Elastic constant C13, elastic constant C12 and volume per atom of crystals that contain indium, as calculated

For 11 crystals that contain indium we calculated the elastic constant C13, elastic constant C12 and volume per atom with GFN1-xTB in tblite, and the table collects the results.

```
crystal      structure  C13 (GPa)  C12 (GPa)  volume per atom (Å³)
InB3P4             R3m       7.46         69                 15.43
AlIn3P4           P3m1      42.59         51                 25.17
Ga3InP4           P3m1      38.16         50                 23.16
Al4In3As3P4        R3m      42.88         49                 23.32
In4As3P          I-42m      49.13         49                 27.66
GaIn4As2P3         R3m      43.90         48                 25.95
In8AsP7             R3      51.21         44                 23.80
In3AsP2          P-4m2      53.15         41                 27.04
Al2InAs2P        I-4m2      55.02         41                 23.26
Al5In2P7         I-4m2      56.04         36                 22.85
GaIn2AsP2        I-4m2      54.72         36                 25.20
```

If you look for a relation between the elastic constant C12 and the volume per atom here, you won't find a clear one. If we split the table, the 7 crystals that contain arsenic average 25.18 Å³ in volume per atom, and the others average 21.65 Å³. If you scan the volume per atom column, the top value belongs to In4As3P with 27.66 Å³ and the bottom value to InB3P4 with 15.43 Å³.